Density, lattice parameter a, longitudinal speed of sound and Debye temperature for a set of crystals of space group Pmmm that contain molybdenum

Calculated with PET-OMat-S in UPET 0.3.1, the density, lattice parameter a, longitudinal speed of sound and Debye temperature of 15 crystals of space group Pmmm that contain molybdenum are collected in the table below.

```
crystal    density (g/cm³)  a (Å)  longitudinal speed of sound (km/s)  elastic Debye temperature (K)
TaNbMo2              11.43   3.24                               5.079                            297
TaCoRuMo             12.51   3.69                               5.177                            329
NbW2Mo               13.98   3.21                               5.283                            354
TiCu2Mo               8.07   2.74                               5.316                            356
AlIrWMo              13.74   3.15                               5.205                            356
NbCoRuMo              9.97   3.69                               5.693                            364
NiPtMo2              12.89   2.69                               5.384                            385
IrRuWMo              15.87   3.86                               5.596                            407
RhIrWMo              15.96   3.90                               5.624                            420
CoNiMo2               9.88   2.64                               6.164                            456
VNi4Mo                8.90   2.59                               6.099                            467
Li5MoAsPN             3.56   3.97                               6.506                            550
Zr2TaMoB8             7.86   3.13                               8.198                            785
Zr2NbMoB8             6.56   3.13                               8.900                            851
Zr2MnMoB8             6.27   3.10                               8.945                            861
```

Of all entries, RhIrWMo has the highest density at 15.96 g/cm³, while Li5MoAsPN has the lowest at 3.56 g/cm³. As a general tendency, a higher density goes with a lower longitudinal speed of sound in this table.

Against the tendency, RhIrWMo shows a higher density than TaNbMo2 (15.96 g/cm³ vs. 11.43 g/cm³), while its longitudinal speed of sound is higher (5.624 km/s vs. 5.079 km/s). For the 4 entries that contain tungsten, the mean density comes to 14.89 g/cm³. For the rest it is 8.90 g/cm³.